Computed density of states near the Fermi level and defect formation energy for point defects in crystals that contain carbon

Using Quantum ESPRESSO 7.5 at the LDA level, I obtained the density of states near the Fermi level and defect formation energy for 6 point defects in crystals that contain carbon, as tabulated below.

```
crystal  crystal structure                                              defect  DOS within 0.4 eV of the Fermi level (states/eV per atom)  defect formation energy (eV)
Si2GeC                 R3m                    F interstitial, cell of 29 atoms                                                      0.183                         -4.20
Al3InC3              P-6m2           C vacancy (4-fold site), cell of 27 atoms                                                      0.189                         -1.28
TaNbCN                 R3m                    O interstitial, cell of 29 atoms                                                      0.304                          0.32
Nb3CN2                 R32                         C vacancy, cell of 23 atoms                                                      0.322                          1.87
NbW2CN2              P-6m2                         W vacancy, cell of 23 atoms                                                      0.239                          3.32
Ti4CN                 Cmmm  Ti vacancy (next to 1 C and 2 N), cell of 23 atoms                                                      0.700                          4.64
```

A higher defect formation energy mostly goes along with a higher density of states near the Fermi level in this set. An exception: the W vacancy in NbW2CN2 has a higher defect formation energy than the O interstitial in TaNbCN (3.32 eV against 0.32 eV), yet its density of states near the Fermi level of 0.239 states/eV per atom is lower than the 0.304 states/eV per atom of the O interstitial in TaNbCN. Of all entries, the Ti vacancy in Ti4CN has the highest defect formation energy (4.64 eV) and the F interstitial in Si2GeC the lowest (-4.20 eV). The energies I report are for neutral defects, where the exchanged atoms come from or go to the pure elements.